Distance to the site's neighbours and change in volume per atom for a set of point defects in crystals that contain selenium

For 9 point defects in crystals that contain selenium, the table gives distance to the site's neighbours and change in volume per atom as calculated with r2SCAN in the unnamed plane-wave code.

| crystal | crystal structure | defect | mean distance to neighbours (Å) | change in volume (%) |
|---|---|---|---|---|
| Zn2SeS | P3m1 | Li-doped, cell of 36 atoms | 2.43 | -0.11 |
| Cu3PSe4 | I-42m | Sn-doped, cell of 40 atoms | 2.56 | 1.87 |
| Pb3Se2S | Immm | Al-doped, cell of 30 atoms | 2.60 | -1.50 |
| MnSe | rock salt | Ni-doped, cell of 28 atoms | 2.62 | -1.41 |
| MgZnSe2 | R3m | Ag-doped, cell of 28 atoms | 2.63 | 1.12 |
| HgSe | zinc blende | Bi-doped, cell of 32 atoms | 2.79 | 1.57 |
| MgSe | wurtzite | I-doped, cell of 72 atoms | 2.95 | 1.57 |
| ThGeSe | I4/mmm | In-doped, cell of 30 atoms | 3.06 | 0.93 |
| Cs2SeBr6 | Fm-3m | Sr-doped, cell of 36 atoms | 3.68 | -3.01 |

The distance to the site's neighbours is largest for Sr-doped Cs2SeBr6 and smallest for Li-doped Zn2SeS, at 3.68 Å and 2.43 Å. Here the change in volume per atom says little about the distance to the site's neighbours.